For 12 films with (001) faces, we calculated the ionisation energy and minimum direct gap. The calculations used HSE06 and were carried out in Quantum ESPRESSO. The geometries used here were relaxed in advance with r2SCAN.

```
crystal	crystal structure	film	ionisation energy (eV)	minimum direct gap (eV)
CdCl2(001)	Pnnm	9.7 Å	8.22	3.694
TiO2(001)	Pbcn	4.9 Å	8.01	3.989
CsAgCl2(001)	Cmcm	11.1 Å	6.44	4.129
ZrTiO4(001)	P2_1	15.3 Å	4.69	3.422
SiO2(001)	rutile	6.7 Å	8.01	4.361
CaMoO4(001)	I4_1/a	8.5 Å	8.53	4.830
MgNb2S4(001)	Pnnm	8.4 Å	4.60	0.559
SrS(001)	rock salt	9.0 Å	5.12	3.601
LiScO2(001)	P4_12_12	8.2 Å	5.95	4.581
CaSO4(001)	Cmcm	7.0 Å	8.36	7.748
NaHS(001)	P2_1/m	11.6 Å	5.94	4.350
CaCl2(001)	Pnnm	8.2 Å	8.06	6.375
```

At the top of the ionisation energy scale sits CaMoO4(001), with 8.53 eV. At the bottom sits MgNb2S4(001), with 4.60 eV. As a rule, the ionisation energy is higher where the minimum direct gap is larger. LiScO2(001) and CdCl2(001) go against this tendency. LiScO2(001) has the larger minimum direct gap, 4.581 eV against 3.694 eV. Yet its ionisation energy is lower, 5.95 eV against 8.22 eV.